## Maximum gap near the Fermi level and distance to the site's neighbours of aluminium-doped crystals

This page collects calculated values of maximum gap near the Fermi level and distance to the site's neighbours for 10 aluminium-doped crystals. All calculations were carried out in tblite 0.8.0 with GFN1-xTB.

| crystal | crystal structure | defect | max. gap near the Fermi level (eV) | mean distance to neighbours (Å) |
|---|---|---|---|---|
| Si5PbC6 | P3m1 | Al-doped, cell of 36 atoms | 2.10 | 2.1315 |
| B3PN2 | Cm | Al-doped, cell of 36 atoms | 1.46 | 1.7631 |
| Si5Ge3 | Cm | Al-doped, cell of 32 atoms | 0.20 | 2.4902 |
| Ge | P4_32_12 | Al-doped, cell of 24 atoms | 0.25 | 2.5947 |
| SiC | Imm2 | Al-doped, −3% biaxial strain in the (110) plane, cell of 32 atoms | 1.10 | 2.0112 |
| Si7Ge3 | R3m | Al-doped, cell of 30 atoms | 0.29 | 2.4952 |
| Si4GeC5 | P3m1 | Al-doped, cell of 40 atoms | 2.04 | 2.0725 |
| Si5SnC6 | P3m1 | Al-doped, cell of 36 atoms | 1.72 | 2.0597 |
| BN | zinc blende | Al-doped, cell of 54 atoms | 7.44 | 1.7651 |
| BAs | – | Al-doped, sheet, cell of 32 atoms | 0.75 | 2.3146 |

Of all entries, Al-doped BN shows the largest maximum gap near the Fermi level (7.44 eV). At the other end stands Al-doped Si5Ge3, with 0.20 eV. There is a general tendency for the maximum gap near the Fermi level to decrease as the distance to the site's neighbours increases, with some departures from it. Al-doped Si5PbC6 and Al-doped B3PN2 run counter to this tendency. Al-doped Si5PbC6 has the larger distance to the site's neighbours of the two, 2.1315 Å against 1.7631 Å, but a larger maximum gap near the Fermi level, 2.10 eV against 1.46 eV. A second departure is seen for Al-doped Si4GeC5 relative to Al-doped SiC: the distance to the site's neighbours of Al-doped Si4GeC5 is larger, 2.0725 Å versus 2.0112 Å, whereas its maximum gap near the Fermi level is larger, 2.04 eV versus 1.10 eV. The 3 crystals that contain boron have a mean maximum gap near the Fermi level of 3.22 eV, compared with 1.10 eV for the others. For Al-doped B3PN2 the distance to the site's neighbours is 1.7631 Å and the maximum gap near the Fermi level 1.46 eV. For Al-doped BN the values are 1.7651 Å and 7.44 eV, so only the maximum gap near the Fermi level differs appreciably.